# Point defects in crystals that contain arsenic: change in volume per atom and distance to the site's neighbours

Calculations with PBE in VASP 6.6.1 supplied the change in volume per atom and distance to the site's neighbours shown for the 8 point defects in crystals that contain arsenic in this table.

| crystal | crystal structure | defect | change in volume (%) | mean distance to neighbours (Å) |
|---|---|---|---|---|
| In4Sb3As | P-43m | 12.5% Sn | 1.55 | 2.869 |
| Al8Sb3As2P3 | P3m1 | Se-doped, cell of 48 atoms | 0.49 | 2.593 |
| Ga2AsP | R3m | 14.3% Te | 3.09 | 2.705 |
| GaIn3As4 | R3m | Fe-doped, cell of 32 atoms | -0.56 | 2.488 |
| Al8Sb3As3P2 | P3m1 | 11.1% Ge | -0.15 | 2.461 |
| BAs | I-4m2 | 12.5% C, −0.8% biaxial strain in the (001) plane | -0.29 | 2.097 |
| Al4B4Sb5As3 | P3m1 | Se-doped, cell of 48 atoms | 1.19 | 2.678 |
| Ga8Sb3As2P3 | Pm | Se-doped, cell of 32 atoms | -0.24 | 2.640 |

Of the crystals in the table, In4Sb3As with 12.5% Sn has the largest distance to the site's neighbours, at 2.869 Å, and BAs with 12.5% C has the smallest, at 2.097 Å. The change in volume per atom and the distance to the site's neighbours move largely in step, and a larger distance to the site's neighbours is found mostly among the crystals whose change in volume per atom is larger. Among the crystals that break the pattern are Se-doped Al8Sb3As2P3 and Se-doped Ga8Sb3As2P3, where a larger change in volume per atom for Se-doped Al8Sb3As2P3 (0.49 % against -0.24 %) goes with a smaller distance to the site's neighbours (2.593 Å against 2.640 Å). Averaged over the 5 crystals that contain antimony, the distance to the site's neighbours is 2.648 Å, against 2.430 Å for the rest.